# Minimum direct gaps across crystals of space group P-6m2

For 6 crystals of space group P-6m2 we have calculated the minimum direct gaps with PBE+D3(BJ), using PySCF, and the results are collected in the following table. The mean atomic mass listed in the table follows from the formula of each crystal and does not depend on the calculations.

| crystal | mean atomic mass (u) | minimum direct gap (eV) |
|---|---|---|
| AlB5N6 | 14 | 2.6 |
| AlBN2 | 16 | 2.2 |
| AlGa5N6 | 38 | 1.8 |
| GaSe | 74 | 0.7 |
| InSe | 97 | 0.3 |
| ZnPbTe2 | 132 | 0.6 |

On the whole, crystals with a higher mean atomic mass tend to have a smaller minimum direct gap, although the trend is not without exceptions. The tendency does not hold for ZnPbTe2 and InSe. With a higher mean atomic mass (132 u against 97 u), ZnPbTe2 still has a larger minimum direct gap (0.6 eV against 0.3 eV). The minimum direct gap is largest for AlB5N6, where it reaches 2.6 eV, and smallest for InSe, where it comes to 0.3 eV.